# Calculated change in volume per atom and distance to the site's neighbours of point defects in crystals that contain tellurium

I run PBE calculations in VASP for 16 point defects in crystals that contain tellurium, and the table shows the resulting change in volume per atom and distance to the site's neighbours.

| crystal | crystal structure | defect | change in volume (%) | mean distance to neighbours (Å) |
|---|---|---|---|---|
| PbTe | rock salt | In-doped, cell of 32 atoms | -0.6 | 3.233 |
| Ga2In3Te3Se2 | C2/m | 16.7% Br | 2.3 | 3.186 |
| CdPbTe2 | R-3m | 25% Bi | 2.4 | 3.170 |
| Ge4SnTe5 | Cm | 20% Bi | 0.8 | 3.111 |
| Cd5TeSe4 | I-4m2 | 25% Bi | 5.3 | 2.964 |
| ZnCdTe2 | P-4m2 | 12.5% In, −2% biaxial strain in the (001) plane | 1.7 | 2.950 |
| Al2CdTe4 | I-4 | Sn-doped, cell of 35 atoms | 2.0 | 2.945 |
| InCuTeS | I2_12_12_1 | 12.5% Sn | 0.8 | 2.798 |
| CdHgTeSe | R3m | In-doped, cell of 28 atoms | 1.1 | 2.794 |
| HgTe | zinc blende | 25% Sb | -1.3 | 2.789 |
| ZnCdHgTe3 | P3m1 | Ga-doped, cell of 24 atoms | -0.1 | 2.770 |
| Cd8Te3Se4S | P3m1 | 4.17% Au | -0.6 | 2.667 |
| CdTe | P3_121 | As-doped, cell of 24 atoms | -2.0 | 2.644 |
| B2Te5 | I4/m | 6.25% Zn | 0.0 | 2.624 |
| PtTeSe | P-3m1 | Fe-doped, cell of 24 atoms | -1.0 | 2.564 |
| Zn3Cd2Te3Se2 | R3m | 11.1% P | -3.0 | 2.389 |

- Of all the crystals here, Cd5TeSe4 with 25% Bi comes out with the largest change in volume per atom (5.3 %), while Zn3Cd2Te3Se2 with 11.1% P has the smallest (-3.0 %).
- I see a tendency for the change in volume per atom to be larger in crystals whose distance to the site's neighbours is larger.
- In-doped PbTe and Sn-doped Al2CdTe4 go against this: In-doped PbTe has the larger distance to the site's neighbours (3.233 Å against 2.945 Å), yet its change in volume per atom is smaller, -0.6 % against 2.0 %.
- Cd5TeSe4 with 25% Bi and ZnCdTe2 with 12.5% In have nearly the same distance to the site's neighbours, 2.964 Å and 2.950 Å, but their change in volume per atom differs clearly: 5.3 % against 1.7 %.